For 11 films that contain nickel, the table gives the density of states near the Fermi level and net spin moment per atom as calculated in FLEUR at the LDA level. The crystal structures were relaxed with PBEsol before these calculations.

```
crystal       crystal structure                    film  DOS within 0.2 eV of the Fermi level (states/eV per atom)  net moment per atom (μB)
Ni2Pt(110)                    –  8 Å, Pt at the surface                                                       1.79                     0.491
NiPt2(0001)           CdI2 type                   6.5 Å                                                       1.63                     0.499
Ni4PdPt(110)                  –  8 Å, Pd at the surface                                                       1.78                     0.527
CoNiCu(100)                C2/m                  12.2 Å                                                       1.19                     0.690
CoNi3(0001)            P6_3/mmc                   8.0 Å                                                       1.45                     0.903
CoNi(110)                P4/mmm                   8.6 Å                                                       1.39                     1.188
Co5Ni2(110)                   –  9 Å, Ni at the surface                                                       1.31                     1.365
Co5Ni(001)                 P2/m                  12.0 Å                                                       1.17                     1.439
FeNi(11-20)             WC type                   7.4 Å                                                       1.17                     1.653
Fe3Ni2(001)                Immm                  19.7 Å                                                       1.15                     1.673
Fe3Ni(111)           Cu3Au type                   8.0 Å                                                       1.56                     1.799
```

The density of states near the Fermi level ranges from 1.15 states/eV per atom for Fe3Ni2(001) to 1.79 states/eV per atom for Ni2Pt(110). There is a tendency for the net spin moment per atom to be smaller when the density of states near the Fermi level is higher. The tendency does not hold for Fe3Ni(111) and CoNiCu(100). Although Fe3Ni(111) has a higher density of states near the Fermi level (1.56 states/eV per atom against 1.19 states/eV per atom), its net spin moment per atom of 1.799 μB is larger than the 0.690 μB of CoNiCu(100).